Band gaps across a set of crystals of space group P4/mmm that contain oxygen

We have now calculated the band gaps for 10 crystals of space group P4/mmm that contain oxygen, using PW91 in FLEUR, and the results are collected in the table. Before these calculations, we relaxed all structures with PBE. Unlike the other columns, the mean atomic mass comes straight from the formula rather than from the calculations.

| crystal | band gap (eV) | mean atomic mass (u) |
|---|---|---|
| MnCuO2 | 0.000 | 38 |
| Sr2HfTiO6 | 1.814 | 50 |
| CaRuSeO2 | 0.000 | 50 |
| Sr2TiPbO6 | 0.190 | 53 |
| Sr2ZrPbO6 | 1.562 | 57 |
| SrZr3Pb2O9 | 2.658 | 61 |
| BaSnSO2 | 0.000 | 64 |
| Ba2ZrHfO6 | 3.283 | 64 |
| Sr2HfPbO6 | 0.552 | 66 |
| BaSnTeO2 | 0.000 | 83 |

We see no clear relation between the mean atomic mass and the band gap in this table. For Sr2TiPbO6 0.190 eV, Sr2ZrPbO6 1.562 eV, Sr2HfPbO6 0.552 eV, with one element swapped for the next one down the group, the band gap changes direction along the way. Averaged over the 3 crystals that contain zirconium, the band gap is 2.501 eV. The other crystals average 0.365 eV.